### Point defects in crystals that contain aluminium: substitution energy and distance to the site's neighbours

Here we report the substitution energy and distance to the site's neighbours for 11 point defects in crystals that contain aluminium, all calculated with PET-OMAD-S+D3(BJ) using UPET 0.3.1.

| crystal | crystal structure | defect | substitution energy (eV) | mean distance to neighbours (Å) |
|---|---|---|---|---|
| InAlN2 | P3m1 | Si-doped, cell of 36 atoms | −3.45 | 1.773 |
| Al3BAs4 | Amm2 | Ge-doped, cell of 32 atoms | −1.12 | 2.507 |
| AlAs | wurtzite | Se-doped, cell of 36 atoms | −0.58 | 2.518 |
| Al5In2Sb6As | Cm | Pb-doped, cell of 28 atoms | 0.87 | 2.869 |
| AlP | zinc blende | Mg-doped, cell of 32 atoms | 0.97 | 2.467 |
| AlInAsP | P3m1 | Zn-doped, cell of 36 atoms | 1.03 | 2.419 |
| Al2Ga3SbAs4 | R3m | Si-doped, cell of 30 atoms | 1.11 | 2.381 |
| Al4InAs2P3 | Imm2 | Zn-doped, cell of 30 atoms | 1.14 | 2.353 |
| Ba3AlAs3 | Cmce | K-doped, cell of 28 atoms | 1.65 | 3.386 |
| Al2AsP | R3m | Ge-doped, cell of 28 atoms | 1.79 | 2.403 |
| Al3Ga2InAs3P3 | Cm | Sn-doped, cell of 36 atoms | 1.88 | 2.580 |

The table's highest substitution energy belongs to Sn-doped Al3Ga2InAs3P3 (1.88 eV), its lowest to Si-doped InAlN2 (−3.45 eV). Across these crystals, the distance to the site's neighbours and the substitution energy do not relate in any obvious pattern.

Each defect energy describes a neutral defect whose atoms come from or go to the pure elements.